**Crystals that contain silver: Fermi velocity and density of states near the Fermi level**

We calculated the Fermi velocity and density of states near the Fermi level of 6 crystals that contain silver. The method was LDA, and the program was SIESTA. The atomic positions and cell shapes were taken from a prior PBEsol relaxation. The mean atomic mass in the table comes from the formula alone. No calculation was needed for it.

| crystal | mean Fermi velocity (×10⁵ m/s) | mean atomic mass (u) | DOS within 0.2 eV of the Fermi level (states/eV per atom) |
|---|---|---|---|
| NiAg (P4/mmm) | 2.40 | 83 | 1.50 |
| InAgSeS (R3m) | 4.09 | 83 | 0.27 |
| TiAlCoAg (Pmmm) | 3.09 | 60 | 0.89 |
| CoAg (WC type) | 2.70 | 83 | 1.34 |
| Al2CuAg (Pmmm) | 10.60 | 56 | 0.29 |
| CaAg (Cmcm) | 5.54 | 74 | 0.56 |

The density of states near the Fermi level generally decreases with increasing Fermi velocity. This holds for most, though not necessarily all, of the crystals. An example against the trend is Al2CuAg. Its Fermi velocity of 10.60 ×10⁵ m/s exceeds the 4.09 ×10⁵ m/s of InAgSeS. Its density of states near the Fermi level of 0.29 states/eV per atom is nonetheless higher than that of InAgSeS, which is 0.27 states/eV per atom.